Table of elastic constant C44, longitudinal speed of sound and volume per atom for crystals of space group P-4m2

The table below gives the elastic constant C44, longitudinal speed of sound and volume per atom of 15 crystals of space group P-4m2, which I calculated with PET-OMAD-S in UPET 0.3.1.

```
crystal	C44 (GPa)	longitudinal speed of sound (km/s)	volume per atom (Å³)
Ge2SnPb	22.16	3.2	30.1
Zn4Se3S	40.77	4.5	21.5
AlIn3As4	34.81	4.1	26.8
NaLiHgTe2	11.75	2.9	30.2
ZnCd2HgTe4	21.72	3.1	32.7
Y3GaN4	45.83	5.6	16.0
Na2InCuP2	21.12	4.2	19.5
SiSn3	24.96	3.8	30.6
YTaGa3Ag3	54.65	4.0	17.8
Ga2AsN	64.77	5.7	16.4
GePb4C3	39.08	3.5	21.2
AlIn5P6	43.00	5.0	24.5
Na2LiInP2	21.34	4.8	20.3
Hg4Se3S	20.82	3.0	27.9
Al2SbP	42.19	5.6	24.4
```

Of all entries, Ga2AsN shows the highest elastic constant C44 (64.77 GPa) and NaLiHgTe2 the lowest (11.75 GPa). Crystals with a higher longitudinal speed of sound mostly have a higher elastic constant C44 as well.

Na2LiInP2 goes against this. Its longitudinal speed of sound is higher than that of GePb4C3 (4.8 km/s against 3.5 km/s), yet its elastic constant C44 is lower (21.34 GPa against 39.08 GPa). Among the 3 entries that contain gallium, the elastic constant C44 averages 55.08 GPa. The remaining crystals average 28.64 GPa. Ga2AsN and Al2SbP have nearly the same longitudinal speed of sound (5.7 km/s and 5.6 km/s) but clearly different elastic constant C44 (64.77 GPa and 42.19 GPa).

These results say nothing about whether each crystal can actually be made. Some of them exist only on paper.